# Calculated band gap and mean nearest-neighbour distance of crystals of space group F-43m

In what follows, 10 crystals of space group F-43m are compared by their band gap and mean nearest-neighbour distance, all calculated with RPBE in SIESTA.

| crystal | band gap (eV) | mean nearest-neighbour distance (Å) |
|---|---|---|
| Al5AgS8 | 1.140 | 2.3807 |
| Sc4ZnCdO8 | 3.020 | 2.1241 |
| Li2AgSn | 0.000 | 2.8990 |
| SiGeO4 | 3.570 | 1.6529 |
| CsRbPtCl6 | 1.910 | 2.6753 |
| Li2InPd | 0.000 | 2.8221 |
| ZnAl4CdO8 | 3.112 | 1.9733 |
| Al5AgTe8 | 0.000 | 2.7642 |
| Ni2AgSn | 0.000 | 2.7352 |
| KNaNbSbO6 | 1.575 | 2.1786 |

A larger mean nearest-neighbour distance is, for the most part, accompanied by a smaller band gap. For CsRbPtCl6, the mean nearest-neighbour distance of 2.6753 Å exceeds the 2.3807 Å of Al5AgS8, yet its band gap is larger, 1.910 eV against 1.140 eV, contrary to the trend.

As with any calculations of this type, they do not establish that all of these crystals can be made, and some exist only on paper.